# Crystals that contain tungsten and their calculated elastic constant C13, Poisson's ratio and bulk modulus

Listed here are 11 crystals that contain tungsten with their elastic constant C13, Poisson's ratio and bulk modulus, calculated at the MACE-MPA-0 level using MACE.

| crystal | C13 (GPa) | Poisson's ratio | bulk modulus (GPa) |
|---|---|---|---|
| PtRuW6 (P4/mmm) | 258.4 | 0.43 | 272 |
| PtIrW6 (P4/mmm) | 251.4 | 0.39 | 286 |
| Ti3CrW2N6 (P-6) | 174.6 | 0.39 | 260 |
| CoPtW6 (P4/mmm) | 238.3 | 0.39 | 262 |
| W2N (P-31m) | 250.0 | 0.36 | 281 |
| Ta2CuW (P4/mmm) | 161.3 | 0.34 | 217 |
| CoW4P (P4/mcc) | 201.2 | 0.33 | 276 |
| Mn2W (P6_3/mmc) | 168.9 | 0.32 | 227 |
| Sr2WO4 (I4/mmm) | 76.9 | 0.31 | 120 |
| WB2 (P6_3/mmc) | 200.8 | 0.26 | 327 |
| VWSi2Ge2 (P4mm) | 80.3 | 0.21 | 168 |

A higher bulk modulus usually goes together with a higher elastic constant C13 in this table. WB2 does not fit this tendency: its bulk modulus is higher than that of PtRuW6 (327 GPa against 272 GPa), yet its elastic constant C13 is lower (200.8 GPa against 258.4 GPa). Averaged over the 3 crystals that contain platinum, the elastic constant C13 is 249.4 GPa. For the rest of the table, the mean is 164.2 GPa.